Calculated density, minimum direct gap and maximum zone-centre phonon frequency without LO shift for crystals that contain nitrogen

We calculated density, minimum direct gap and maximum zone-centre phonon frequency without LO shift for 8 crystals that contain nitrogen. The method was PBEsol and the program was VASP. The results are collected in the table below.

| crystal | structure | density (g/cm³) | minimum direct gap (eV) | max. phonon at Γ, no LO shift (cm⁻¹) |
|---|---|---|---|---|
| Th2SN2 | I4/mmm | 9.14 | 1.8 | 589 |
| BaSrNF | R3m | 5.20 | 1.5 | 422 |
| LuInN2 | I4_1/amd | 10.19 | 1.1 | 499 |
| Al4GaAs3N2 | I-4m2 | 4.16 | 1.0 | 513 |
| ZnBeGe2N4 | I-4 | 5.60 | 2.4 | 746 |
| YAl2InN4 | C2/m | 6.01 | 2.0 | 637 |
| YIn4N5 | I4/m | 7.93 | 0.8 | 536 |
| Mg2NF | I4_1/amd | 3.10 | 2.3 | 566 |

On the whole, a larger minimum direct gap goes with a higher maximum zone-centre phonon frequency without LO shift in this table. A few crystals may not follow this. BaSrNF and YIn4N5 go against this tendency. BaSrNF has the larger minimum direct gap of the two (1.5 eV and 0.8 eV), but its maximum zone-centre phonon frequency without LO shift of 422 cm⁻¹ is lower than that of YIn4N5, which is 536 cm⁻¹. For the maximum zone-centre phonon frequency without LO shift, the two ends of the range are ZnBeGe2N4 and BaSrNF. ZnBeGe2N4 sits at the top with 746 cm⁻¹, and BaSrNF sits at the bottom with 422 cm⁻¹.